We use CP2K to calculate, with PBE, the ionisation energy and band gap of 8 films that contain scandium. The table collects the results. PBEsol supplies the relaxed structures on which these calculations rest.

```json
[
  {"crystal": "Sc2TaNbO8(001)", "crystal structure": "Immm", "film": "6.8 Å", "ionisation energy (eV)": 7.010, "band gap (eV)": 3.1},
  {"crystal": "Sc2O3(0001)", "crystal structure": "P-3m1", "film": "16.7 Å", "ionisation energy (eV)": 6.976, "band gap (eV)": 3.7},
  {"crystal": "Sc2TiSiO7(010)", "crystal structure": "Cm", "film": "8.7 Å", "ionisation energy (eV)": 6.360, "band gap (eV)": 3.9},
  {"crystal": "LaScO3(001)", "crystal structure": "Pnma", "film": "11.3 Å", "ionisation energy (eV)": 5.493, "band gap (eV)": 3.7},
  {"crystal": "ScIn2Cu3O6(010)", "crystal structure": "C2/m", "film": "9.8 Å", "ionisation energy (eV)": 4.349, "band gap (eV)": 0.6},
  {"crystal": "Sc3In2N5(010)", "crystal structure": "Immm", "film": "4.6 Å", "ionisation energy (eV)": 4.132, "band gap (eV)": 1.2},
  {"crystal": "Y2ScGaN4(11-20)", "crystal structure": "R3m", "film": "6.6 Å", "ionisation energy (eV)": 3.338, "band gap (eV)": 1.4},
  {"crystal": "Sc2CO(11-20)", "crystal structure": "P-6m2", "film": "3.8 Å", "ionisation energy (eV)": 2.772, "band gap (eV)": 0.3}
]
```

Where the band gap is larger, the ionisation energy tends to be higher too. Compare Sc2TiSiO7(010) and Sc2TaNbO8(001). The band gap of Sc2TiSiO7(010) is larger, 3.9 eV against 3.1 eV, but its ionisation energy is lower: 6.360 eV against 7.010 eV.